**Results for crystals of space group P4/mmm that contain oxygen: degrees of spin polarisation near the Fermi level**

I computed the degrees of spin polarisation near the Fermi level for 7 crystals of space group P4/mmm that contain oxygen with OFR2, using VASP, and collect the results in the following table. The structures used here had already been relaxed with r2SCAN. The column of mean atomic mass needs no calculation, since the formula determines it.

<table>
<tr><th>crystal</th><th>mean atomic mass (u)</th><th>degree of spin polarisation (%)</th></tr>
<tr><td>CaYFe2O5</td><td>35.6</td><td>47</td></tr>
<tr><td>TaRuPb2O6</td><td>79.2</td><td>70</td></tr>
<tr><td>TaFePb2O6</td><td>74.7</td><td>52</td></tr>
<tr><td>Ba2TiRuO6</td><td>52.0</td><td>20</td></tr>
<tr><td>SrYFe2O5</td><td>40.9</td><td>55</td></tr>
<tr><td>Ca2Cr2O5</td><td>29.3</td><td>98</td></tr>
<tr><td>BaYFe2O5</td><td>46.4</td><td>70</td></tr>
</table>

In this table Ca2Cr2O5 has the highest degree of spin polarisation near the Fermi level, 98 %, and Ba2TiRuO6 the lowest, 20 %. No clear tendency links the mean atomic mass to the degree of spin polarisation near the Fermi level among these crystals. Down the group, the degree of spin polarisation near the Fermi level grows at every step: CaYFe2O5 47 %, SrYFe2O5 55 %, BaYFe2O5 70 %.